Point defects in crystals that contain phosphorus: computed change in volume per atom and distance to the site's neighbours

The following table holds the change in volume per atom and distance to the site's neighbours of 15 point defects in crystals that contain phosphorus. All values come from calculations with PBEsol in VASP.

\begin{tabular}{lrrrr}
\hline
crystal & crystal structure & defect & change in volume (\%) & mean distance to neighbours (Å) \\
\hline
B2PN & P3m1 & 25\% Ge & 1.19 & 1.960 \\
Li3PO4 & Pmn2\_1 & 8.33\% Mn & 2.55 & 2.104 \\
GaInAsP & Pmm2 & C-doped, cell of 32 atoms & -3.05 & 2.111 \\
Nb2PC & P6\_3/mmc & N-doped, cell of 32 atoms & -0.21 & 2.199 \\
Al3Ga2As3P2 & Cm & 16.7\% Si & -0.83 & 2.367 \\
Ga4As3P & P-43m & Si-doped, cell of 32 atoms & 0.48 & 2.384 \\
InP & I-4m2 & Zn-doped, +2\% biaxial strain in the (001) plane, cell of 32 atoms & -1.31 & 2.397 \\
Al7Sb3As2P2 & R3m & 16.7\% Si & 0.26 & 2.458 \\
NbP & NiAs type & 5.56\% O & -1.26 & 2.479 \\
AlTlAsP & Pmm2 & Si-doped, cell of 32 atoms & 0.54 & 2.504 \\
GaP & I-4m2 & 12.5\% Sn, +2.4\% biaxial strain in the (001) plane & 1.50 & 2.521 \\
Ga3Sb2P & P3m1 & 16.7\% Ge & 1.56 & 2.564 \\
ZnGeP2 & I-42d & Sn-doped, cell of 32 atoms & 2.16 & 2.568 \\
AlIn2AsP2 & I-4m2 & Ge-doped, cell of 30 atoms & 0.13 & 2.576 \\
In5AsP4 & R3m & S-doped, cell of 30 atoms & 1.07 & 2.641 \\
\hline
\end{tabular}

We find no clear connection between the change in volume per atom and the distance to the site's neighbours here.